# Crystals of space group Pm that contain arsenic: minimum optical phonon frequency, volume per atom and density

This data set holds 8 crystals of space group Pm that contain arsenic with their minimum optical phonon frequency, volume per atom and density, all calculated with GFN1-xTB using tblite.

| crystal | min. optical phonon at Γ (cm⁻¹) | volume per atom (Å³) | density (g/cm³) |
|---|---|---|---|
| In6AsP5 | 32.2 | 26.846 | 4.7 |
| Ga8Sb2As3P3 | 27.4 | 24.583 | 4.7 |
| AlGa5As6 | 44.2 | 23.662 | 4.8 |
| AlGa3As3P | 59.7 | 23.035 | 4.4 |
| AlGa5As3P3 | 54.4 | 22.891 | 4.2 |
| Al6As5P | 44.6 | 21.587 | 3.6 |
| Al4As3P | 46.5 | 21.524 | 3.5 |
| AuB3As3 | -153.4 | 18.459 | 5.8 |

Of all entries, AlGa3As3P had the highest minimum optical phonon frequency, at 59.7 cm⁻¹, and AuB3As3 the lowest, at -153.4 cm⁻¹. In most pairs of crystals, the one with the higher density had the lower minimum optical phonon frequency. Not every pair followed it. AlGa3As3P had a higher density than Al6As5P (4.4 g/cm³ against 3.6 g/cm³), but a minimum optical phonon frequency of 59.7 cm⁻¹, which was higher than the 44.6 cm⁻¹ of Al6As5P. The 5 crystals that contain aluminium had a mean minimum optical phonon frequency of 49.9 cm⁻¹, the others one of -31.3 cm⁻¹.

In the phonon table, imaginary frequencies were written with a negative sign, and any such entry showed that the structure was unstable in this form.